## Films with (110) faces: electron affinity and band gap

Calculations with r2SCAN in GPAW 26.7.0 were performed for 9 films with (110) faces, and the resulting electron affinity and band gap are collected in the table below.

```
crystal        crystal structure              film  electron affinity (eV)  band gap (eV)
C(110)                   diamond   5.0 Å, H-capped                     0.8           2.77
HgSe(110)            zinc blende             4.3 Å                     4.2           1.40
AlSb(110)            zinc blende            10.9 Å                     4.3           0.84
SiGe(110)            zinc blende  15.9 Å, H-capped                     3.5           1.11
Na3BrCl2(110)             I4/mmm             5.7 Å                     1.4           5.63
MgTe(110)              rock salt            16.7 Å                     4.0           0.95
SiO2(110)                 rutile             8.9 Å                     3.6           4.51
SrC2(110)                 I4/mmm             5.8 Å                     2.5           2.35
AgGaS2(110)                I-42d             8.0 Å                     4.1           2.14
```

For most entries, a larger band gap is accompanied by a smaller electron affinity. HgSe(110) and MgTe(110) run against this tendency. Although HgSe(110) has the larger band gap (1.40 eV, compared with 0.95 eV for MgTe(110)), its electron affinity of 4.2 eV is larger than the 4.0 eV of MgTe(110). In this set, the electron affinity is largest for AlSb(110) and smallest for C(110), with values of 4.3 eV and 0.8 eV.